## Values of band gaps calculated for crystals of space group P2_1/m

Listed below are the band gaps of 8 crystals of space group P2_1/m, as calculated with PBE using GPAW. Structural relaxation was carried out with r2SCAN before the calculations reported here. The mean atomic mass depends only on the chemical formula and is therefore not a result of the calculations.

| crystal | mean atomic mass (u) | band gap (eV) |
|---|---|---|
| YHO2 | 30 | 4.251 |
| SiGeSnN4 | 39 | 1.784 |
| HfSn2N4 | 67 | 0.919 |
| GeSn2N4 | 52 | 0.586 |
| HfTa2C3 | 96 | 0.000 |
| TiTaSi4 | 57 | 0.000 |
| NbBiTe4 | 135 | 0.000 |
| ZrTi3Si4 | 43 | 0.000 |

In general, a larger band gap is accompanied by a lower mean atomic mass. Counter to this tendency, the mean atomic mass of HfSn2N4 (67 u) is higher than that of ZrTi3Si4 (43 u), even though the band gap of HfSn2N4 is larger (0.919 eV vs 0.000 eV).